For 15 crystals that contain hafnium, the band gaps were calculated with HSE06@PBE, using GPAW, and are summarised in the table. The geometries were taken from an earlier relaxation with PBEsol. Unlike the other values, the mean atomic mass was not calculated but taken from the formula.

```
crystal      structure  band gap (eV)  mean atomic mass (u)
Li8HfO6            R-3            7.3                  22.0
Zr2HfSi3O12         P2            6.5                  35.4
Sr2HfSnO6         C2/m            5.9                  56.8
ZrHf4SnO12        I222            5.6                  62.0
HfSiSnO6            P2            5.3                  46.8
BaHfAl2O6        I-42m            5.2                  46.6
SrHfTa2O8           Cm            5.1                  63.0
BaHfGa2O6        I-42m            4.3                  55.1
HfSiSn2O8          I-4            4.1                  47.7
HfSi2Ge3N8          Pm            3.8                  40.3
HfSnO3            Pnma            3.3                  69.0
Hf4Hg3SnO12       Im-3            3.2                  81.3
HfSn3O6         P4/mmm            2.8                  63.1
ZrHf2Sn3N8          P1            2.2                  65.5
Ca4ZrHf3S12         Pm            1.5                  58.6
```

At the ends of the range of the band gap stand Li8HfO6 (7.3 eV) and Ca4ZrHf3S12 (1.5 eV). The mean atomic mass and the band gap tend to move in opposite directions, a higher mean atomic mass usually being accompanied by a smaller band gap. The tendency does not hold for ZrHf4SnO12 compared with HfSi2Ge3N8. With mean atomic mass values of 62.0 u and 40.3 u, their band gaps are 5.6 eV and 3.8 eV, so the band gap of ZrHf4SnO12 is larger. The tendency is also broken by HfSnO3 and Ca4ZrHf3S12: the mean atomic mass is higher for HfSnO3 (69.0 u) than for Ca4ZrHf3S12 (58.6 u), yet the band gap of HfSnO3, 3.3 eV, is larger than the 1.5 eV found for Ca4ZrHf3S12.